For 10 crystals that contain molybdenum, mean nearest-neighbour distance and density were computed with LDA, using SIESTA 5.4.2, and are collected below. Mean atomic mass comes from the chemical formula, not from the calculations.

\begin{tabular}{lrrrr}
\hline
crystal & structure & mean nearest-neighbour distance (Å) & density (g/cm³) & mean atomic mass (u) \\
\hline
MoH6 & Im-3m & 1.032 & 3.67 & 15 \\
TiMoSi4 & F222 & 2.491 & 5.35 & 43 \\
VMoS4 & Pmmn & 2.339 & 4.67 & 46 \\
HfTi2Mo3N6 & P3m1 & 2.143 & 9.08 & 54 \\
MoC & P6\_3/mmc & 2.172 & 8.87 & 54 \\
Mo3SnS8 & P-6m2 & 2.441 & 5.13 & 55 \\
WMoSi2Ge2 & Amm2 & 2.614 & 9.53 & 80 \\
TiMoTe2Se2 & P-6m2 & 2.644 & 6.90 & 93 \\
VMoTe2Se2 & P-6m2 & 2.603 & 7.15 & 93 \\
MoAsI & R3m & 2.615 & 7.78 & 99 \\
\hline
\end{tabular}

Set side by side, mean atomic mass and mean nearest-neighbour distance mostly move in the same direction, a higher mean atomic mass going with a larger mean nearest-neighbour distance. An exception is HfTi2Mo3N6 against TiMoSi4. Its mean atomic mass is higher (54 u against 43 u), yet its mean nearest-neighbour distance is smaller (2.143 Å against 2.491 Å). Of all entries, TiMoTe2Se2 comes out with the largest mean nearest-neighbour distance (2.644 Å) and MoH6 with the smallest mean nearest-neighbour distance (1.032 Å).